Each row holds one of 14 indium-doped crystals that contain sulfur. The columns give the distance to the site's neighbours and change in volume per atom, calculated with MACE-MPA-0 in MACE.

| crystal | crystal structure | defect | mean distance to neighbours (Å) | change in volume (%) |
|---|---|---|---|---|
| SiS2 | I-42d | In-doped, cell of 48 atoms | 2.47 | 2.87 |
| Zn2CdSeS2 | P3m1 | In-doped, cell of 24 atoms | 2.59 | 2.15 |
| ZnAg2GeS4 | I-4 | In-doped, cell of 32 atoms | 2.48 | 2.05 |
| Ga2S3 | P6_1 | In-doped, cell of 30 atoms | 2.50 | 1.85 |
| ZnCd2S3 | P3m1 | In-doped, cell of 36 atoms | 2.57 | 1.08 |
| ZnS | wurtzite | In-doped, cell of 36 atoms | 2.49 | 1.03 |
| MgSc2S4 | spinel | In-doped, cell of 28 atoms | 2.65 | 0.61 |
| Pb6Te2SeS3 | P2/m | In-doped, cell of 24 atoms | 3.19 | 0.58 |
| ZnHgTeS | R3m | In-doped, cell of 28 atoms | 2.62 | 0.49 |
| Cd4TeS3 | R-3m | In-doped, cell of 32 atoms | 2.75 | 0.43 |
| AlCuHg2S4 | I-4 | In-doped, cell of 40 atoms | 2.56 | 0.06 |
| ZnCd3Se2S2 | Pm | In-doped, cell of 32 atoms | 2.58 | 0.01 |
| Mg2Cd2Te3S | Pmm2 | In-doped, cell of 32 atoms | 2.87 | -0.51 |
| SnPb3S4 | P4/mmm | In-doped, cell of 32 atoms | 2.94 | -0.55 |

The distance to the site's neighbours mostly falls as the change in volume per atom rises. Crystals with a larger change in volume per atom usually show a smaller distance to the site's neighbours. Against the trend, the distance to the site's neighbours of In-doped Zn2CdSeS2 is larger than that of In-doped ZnS, at 2.59 Å against 2.49 Å. This holds although the change in volume per atom of In-doped Zn2CdSeS2 is larger, at 2.15 % against 1.03 %. In-doped SiS2 has the largest change in volume per atom, with 2.87 %. In-doped SnPb3S4 has the smallest, with -0.55 %.